### Table of outward shift of the neighbours, maximum shift of a host atom and defect formation energy, point defects in crystals that contain oxygen

Listed here are 9 point defects in crystals that contain oxygen together with their outward shift of the neighbours, maximum shift of a host atom and defect formation energy, each calculated with PBEsol in VASP 6.6.1.

```
crystal     crystal structure                                                                                      defect  mean outward shift of neighbours (Å)  max. shift of a host atom (Å)  defect formation energy (eV)
ZnO                    I4/mmm                       Zn vacancy, −0.8% biaxial strain in the (001) plane, cell of 31 atoms                                   0.1                          0.158                         3.757
MgZnO2                 Pmn2_1  O vacancy (next to 3 Mg and 1 Zn), +2% biaxial strain in the (001) plane, cell of 31 atoms                                   0.0                          0.278                         5.447
Ba2SrTi3O9               Amm2                                                   O vacancy (site 1 of 6), cell of 29 atoms                                   0.2                          0.245                         5.277
AlInO3                    R32                                         O vacancy (next to 2 Al and 2 In), cell of 39 atoms                                  −0.1                          0.366                         3.574
HfSiO4                   Cmmm                                         O vacancy (next to 1 Hf and 2 Si), cell of 23 atoms                                   0.3                          0.351                         5.395
Li8TiO6                P6_3cm                                         O vacancy (next to 6 Li and 1 Ti), cell of 29 atoms                                   0.1                          0.138                         6.277
MgGa2O4                  Imma                                                                Mg vacancy, cell of 27 atoms                                   0.1                          0.131                         8.986
SiO2                 P4_32_12                                                                 O vacancy, cell of 23 atoms                                  −0.3                          0.830                         0.883
TeO2                 P4_12_12                                                                Te vacancy, cell of 23 atoms                                   0.3                          0.988                         2.015
```

Although the defect formation energy is almost identical for the O vacancy in MgZnO2 and the O vacancy in HfSiO4, at 5.447 eV and 5.395 eV, their outward shift of the neighbours differs markedly: 0.0 Å against 0.3 Å. Within this set, the outward shift of the neighbours shows no evident dependence on the defect formation energy.